The table lists degree of spin polarisation near the Fermi level and Fermi velocity for 8 crystals of space group P4/mmm. All values were calculated with WC in FLEUR. The geometries used here were relaxed with r2SCAN first.

```
crystal  degree of spin polarisation (%)  mean Fermi velocity (×10⁵ m/s)
Mn2CoPt                             73.8                           3.437
Mn2CoPd                             58.0                           3.328
Mn2FeCo                             81.3                           2.271
MnIn2                               24.3                           3.924
FeNi                                42.3                           4.429
Mn2CoNi                             47.5                           2.467
MnAl2                                7.7                           3.902
MnGa2                                2.8                           4.214
```

The Fermi velocity and the degree of spin polarisation near the Fermi level tend to move in opposite directions. One exception involves Mn2CoPt and Mn2CoNi. Of the two, Mn2CoPt has the higher Fermi velocity, 3.437 ×10⁵ m/s to 2.467 ×10⁵ m/s. Its degree of spin polarisation near the Fermi level, at 73.8 %, is higher than the 47.5 % of Mn2CoNi.